Computed shear modulus, maximum zone-centre phonon frequency without LO shift, elastic constant C11 and minimum optical phonon frequency for a set of crystals that contain titanium

Every value in the table below is a calculated one: UPET 0.3.1 was used with PET-OMat-S to obtain the shear modulus, maximum zone-centre phonon frequency without LO shift, elastic constant C11 and minimum optical phonon frequency of 11 crystals that contain titanium.

\begin{tabular}{lrrrrr}
\hline
crystal & structure & shear modulus (GPa) & max. phonon at Γ, no LO shift (cm⁻¹) & C11 (GPa) & min. optical phonon at Γ (cm⁻¹) \\
\hline
HfTi4N5 & I4/m & 146.05 & 597.68 & 486 & 157.14 \\
ZrHfTi2N4 & P4/mmm & 137.90 & 588.11 & 434 & 111.87 \\
HfTiSnN3 & I4mm & 91.76 & 482.45 & 376 & 92.60 \\
Hf3Ti3N4 & R32 & 115.28 & 628.96 & 354 & 116.44 \\
K2TiMoO6 & P4/mmm & 104.75 & 714.23 & 341 & -321.22 \\
Ti3Ru2Mo & P4/mmm & 73.03 & 332.01 & 326 & 94.57 \\
TiCo2Si2 & I4/mmm & 74.62 & 527.69 & 249 & 156.14 \\
TiNbAlMo & F-43m & 39.19 & 318.68 & 190 & 160.82 \\
TiGa5Fe2 & I4/mmm & 44.74 & 256.77 & 156 & 97.99 \\
TiCu2Au & P4/mmm & 35.32 & 226.09 & 148 & 120.96 \\
ScTiSi & P4/nmm & 49.91 & 312.70 & 139 & 153.76 \\
\hline
\end{tabular}

Crystals with a higher shear modulus tend to have a higher elastic constant C11 as well, although the trend is not strict. ScTiSi and TiNbAlMo are an example that does not fit. Although the shear modulus of ScTiSi is higher (49.91 GPa, versus 39.19 GPa for TiNbAlMo), its elastic constant C11 is lower (139 GPa, versus 190 GPa). Taking the mean shear modulus of the 4 crystals that contain hafnium gives 122.75 GPa, and the same mean for all the others gives 60.22 GPa. Of all the crystals in the table, HfTi4N5 has the highest shear modulus, at 146.05 GPa, and TiCu2Au the lowest shear modulus, at 35.32 GPa. For newcomers to phonon tables: an imaginary frequency is listed as a negative number. If one appears, the structure cannot be stable in the form that was calculated.